Minimum direct gaps for crystals of space group R-3m

This page gathers minimum direct gaps for 12 crystals of space group R-3m. None of these numbers are measured. They come from PBEsol calculations run in VASP. The geometries come from an earlier relaxation with PBE. The mean atomic mass does not come out of the calculations but follows from the chemical formula.

| crystal | mean atomic mass (u) | minimum direct gap (eV) |
|---|---|---|
| Pb4Te3Se | 161.3 | 0.662 |
| LuYSe2F2 | 76.6 | 2.692 |
| ZrHfO4 | 55.6 | 3.540 |
| Mg6ZnSe7 | 54.6 | 1.347 |
| K2BrCl | 48.4 | 4.330 |
| ScInN2 | 46.9 | 2.271 |
| AlAgO2 | 41.7 | 2.878 |
| Mg4HgO5 | 37.8 | 1.248 |
| Y2Sc2Al3N7 | 31.9 | 1.234 |
| Mg6ZnS7 | 31.1 | 2.151 |
| Na7AgO4 | 27.7 | 1.011 |
| Mg6ZnO7 | 23.1 | 3.239 |

Sorting by mean atomic mass does not bring any clear order into minimum direct gap for this set.